Calculated values of defect formation energy and maximum shift of a host atom are reported here for 11 antimony vacancies in crystals that contain antimony. They were obtained with SevenNet at the SevenNet-0 level.

```
crystal     crystal structure                                                defect  defect formation energy (eV)  max. shift of a host atom (Å)
AlGa2Sb2P                P3m1  Sb vacancy (next to 3 Al and 1 Ga), cell of 23 atoms                         2.192                          0.620
Nb3Sb                   Pm-3n                          Sb vacancy, cell of 31 atoms                         2.131                          0.069
Al2SbAs                   R3m                          Sb vacancy, cell of 27 atoms                         2.035                          0.703
NiSb                NiAs type                          Sb vacancy, cell of 47 atoms                         1.641                          0.137
In4SbAs2P                Pmm2                          Sb vacancy, cell of 31 atoms                         1.287                          0.624
NiSb2                    Pnnm                          Sb vacancy, cell of 23 atoms                         1.020                          0.273
Li2PtSb                 F-43m                          Sb vacancy, cell of 31 atoms                         0.972                          0.943
La2CuAgSb4              P-4m2            Sb vacancy (site 2 of 3), cell of 31 atoms                         0.930                          0.092
Sb                       R-3m                          Sb vacancy, cell of 31 atoms                         0.925                          0.160
Bi2Sb4Te9                   –     Sb vacancy (site 1 of 4), sheet, cell of 29 atoms                         0.909                          0.324
TiSb2                  I4/mcm                          Sb vacancy, cell of 23 atoms                         0.539                          0.258
```

The defect formation energy and the maximum shift of a host atom do not appear to be correlated in any obvious way for these crystals. The maximum shift of a host atom ranges from 0.069 Å for the Sb vacancy in Nb3Sb to 0.943 Å for the Sb vacancy in Li2PtSb.

All defects are neutral, and their energies refer to atoms exchanged with the pure elements.